**Change in volume per atom and distance to the site's neighbours of point defects in crystals that contain arsenic**

Here we look at 15 point defects in crystals that contain arsenic. For each one, SevenNet-0 calculations in SevenNet gave the change in volume per atom and distance to the site's neighbours shown in the table.

<table>
<tr><th>crystal</th><th>crystal structure</th><th>defect</th><th>change in volume (%)</th><th>mean distance to neighbours (Å)</th></tr>
<tr><td>In5SbAs4</td><td>R3m</td><td>6.67% Fe</td><td>-3.12</td><td>2.328</td></tr>
<tr><td>Ga4InAs5</td><td>I-4</td><td>8.33% Be</td><td>-1.90</td><td>2.331</td></tr>
<tr><td>AlGa2As3</td><td>Imm2</td><td>6.67% Si</td><td>-0.05</td><td>2.446</td></tr>
<tr><td>GaAl3As4</td><td>R3m</td><td>16.7% Si</td><td>-0.56</td><td>2.453</td></tr>
<tr><td>Al2AsP</td><td>P-4m2</td><td>Ge-doped, cell of 32 atoms</td><td>0.90</td><td>2.467</td></tr>
<tr><td>Al4GaInAs2P4</td><td>C2</td><td>Ge-doped, cell of 36 atoms</td><td>0.01</td><td>2.485</td></tr>
<tr><td>Al4SbAsP2</td><td>P-42m</td><td>Se-doped, cell of 32 atoms</td><td>0.71</td><td>2.509</td></tr>
<tr><td>In2SbAs</td><td>P3m1</td><td>12.5% Zn</td><td>-3.85</td><td>2.611</td></tr>
<tr><td>AlAs</td><td>wurtzite</td><td>Sn-doped, cell of 36 atoms</td><td>1.22</td><td>2.611</td></tr>
<tr><td>Al4As3P</td><td>P-43m</td><td>8.33% Sn</td><td>1.19</td><td>2.622</td></tr>
<tr><td>In2AsP</td><td>P-4m2</td><td>6.25% Cd</td><td>0.19</td><td>2.626</td></tr>
<tr><td>Al3In5AsP7</td><td>Cm</td><td>20% Pb</td><td>2.90</td><td>2.715</td></tr>
<tr><td>K2AgAs</td><td>Cmcm</td><td>25% Sn</td><td>4.07</td><td>2.717</td></tr>
<tr><td>In2Pt8As</td><td>P4/mmm</td><td>6.25% Ag</td><td>0.48</td><td>2.893</td></tr>
<tr><td>In3AsP2</td><td>I4/mmm</td><td>6.67% Pb</td><td>1.31</td><td>2.932</td></tr>
</table>

In most cases a crystal with a larger change in volume per atom than another also has a larger distance to the site's neighbours. Not every pair follows this. For AlGa2As3 with 6.67% Si and In2SbAs with 12.5% Zn the change in volume per atom is -0.05 % and -3.85 %, and the distance to the site's neighbours is 2.446 Å and 2.611 Å, so AlGa2As3 with 6.67% Si has the larger change in volume per atom but the smaller distance to the site's neighbours. The 4 crystals that contain gallium have a mean distance to the site's neighbours of 2.429 Å, the others one of 2.639 Å. Start with the extremes: the distance to the site's neighbours is largest for In3AsP2 with 6.67% Pb, at 2.932 Å, and smallest for In5SbAs4 with 6.67% Fe, at 2.328 Å.